For 11 crystals that contain caesium we collect here the density, minimum direct gap and mean nearest-neighbour distance, obtained from calculations with r2SCAN in VASP. Only the mean atomic mass is not a calculated quantity here. It is determined by the chemical formula.

```json
[
  {"crystal": "CsGeI2F", "structure": "P4/mmm", "density (g/cm³)": 4.7, "minimum direct gap (eV)": 0.8, "mean atomic mass (u)": 95.67, "mean nearest-neighbour distance (Å)": 2.8735},
  {"crystal": "Cs2Se", "structure": "Fdd2", "density (g/cm³)": 3.9, "minimum direct gap (eV)": 2.5, "mean atomic mass (u)": 114.93, "mean nearest-neighbour distance (Å)": 3.5298},
  {"crystal": "CsTlICl", "structure": "P4mm", "density (g/cm³)": 4.4, "minimum direct gap (eV)": 3.1, "mean atomic mass (u)": 124.91, "mean nearest-neighbour distance (Å)": 3.2371},
  {"crystal": "CsAgCl2", "structure": "P4/nmm", "density (g/cm³)": 4.1, "minimum direct gap (eV)": 3.1, "mean atomic mass (u)": 77.92, "mean nearest-neighbour distance (Å)": 2.8019},
  {"crystal": "CsAgCl2", "structure": "P-3m1", "density (g/cm³)": 4.4, "minimum direct gap (eV)": 3.2, "mean atomic mass (u)": 77.92, "mean nearest-neighbour distance (Å)": 2.9788},
  {"crystal": "Cs2LaAgCl6", "structure": "Fm-3m", "density (g/cm³)": 3.7, "minimum direct gap (eV)": 4.1, "mean atomic mass (u)": 72.53, "mean nearest-neighbour distance (Å)": 2.9558},
  {"crystal": "CsInMo2O8", "structure": "P-3m1", "density (g/cm³)": 3.9, "minimum direct gap (eV)": 4.6, "mean atomic mass (u)": 47.30, "mean nearest-neighbour distance (Å)": 1.9139},
  {"crystal": "Cs2HfCl6", "structure": "Fm-3m", "density (g/cm³)": 3.8, "minimum direct gap (eV)": 4.7, "mean atomic mass (u)": 73.00, "mean nearest-neighbour distance (Å)": 2.7290},
  {"crystal": "CsAlO2", "structure": "Fd-3m", "density (g/cm³)": 4.7, "minimum direct gap (eV)": 5.4, "mean atomic mass (u)": 47.97, "mean nearest-neighbour distance (Å)": 2.1619},
  {"crystal": "Cs2RbYF6", "structure": "Fm-3m", "density (g/cm³)": 4.1, "minimum direct gap (eV)": 7.2, "mean atomic mass (u)": 55.42, "mean nearest-neighbour distance (Å)": 2.4646},
  {"crystal": "Cs2LiLaF6", "structure": "Fm-3m", "density (g/cm³)": 4.9, "minimum direct gap (eV)": 7.5, "mean atomic mass (u)": 52.57, "mean nearest-neighbour distance (Å)": 2.3698}
]
```

There is a general tendency for the minimum direct gap to be smaller where the mean atomic mass is higher. Compare Cs2RbYF6 with CsInMo2O8. Although Cs2RbYF6 has the higher mean atomic mass (55.42 u versus 47.30 u), its minimum direct gap of 7.2 eV is larger than that of CsInMo2O8, which is 4.6 eV. A further exception involves CsTlICl and CsGeI2F: CsTlICl has the higher mean atomic mass (124.91 u against 95.67 u), yet its minimum direct gap is larger than that of CsGeI2F (3.1 eV against 0.8 eV). The minimum direct gap is largest for Cs2LiLaF6 (7.5 eV) and smallest for CsGeI2F (0.8 eV).